### Crystals of space group Fd-3m compared by linear thermal expansion coefficient at 300 K and maximum zone-centre phonon frequency without LO shift

The values in the following table, the linear thermal expansion coefficient at 300 K and maximum zone-centre phonon frequency without LO shift of 9 crystals of space group Fd-3m, were obtained from PET-OMAD-S calculations in UPET.

\begin{tabular}{lrr}
\hline
crystal & linear thermal expansion at 300 K (×10⁻⁶/K) & max. phonon at Γ, no LO shift (cm⁻¹) \\
\hline
LiZn & 27.46 & 410.7 \\
SnS2 & 1.45 & 313.9 \\
LiCd & 26.54 & 333.4 \\
HfS2 & 6.86 & 326.5 \\
TaW & 5.95 & 201.8 \\
Nb & 7.21 & 308.4 \\
NbW & 5.66 & 241.1 \\
LiGa & 30.74 & 355.5 \\
ZrS2 & 7.78 & 327.5 \\
\hline
\end{tabular}

The highest maximum zone-centre phonon frequency without LO shift belongs to LiZn (410.7 cm⁻¹) and the lowest to TaW (201.8 cm⁻¹). The linear thermal expansion coefficient at 300 K and the maximum zone-centre phonon frequency without LO shift largely go together: a larger linear thermal expansion coefficient at 300 K usually comes with a higher maximum zone-centre phonon frequency without LO shift. Not every pair fits, however. Compared with SnS2, TaW has the larger linear thermal expansion coefficient at 300 K, 5.95 ×10⁻⁶/K against 1.45 ×10⁻⁶/K, and still its maximum zone-centre phonon frequency without LO shift of 201.8 cm⁻¹ is lower than the 313.9 cm⁻¹ of SnS2. If we separate the 3 crystals that contain lithium from the rest, their mean maximum zone-centre phonon frequency without LO shift is 366.5 cm⁻¹, compared with 286.5 cm⁻¹ for the rest.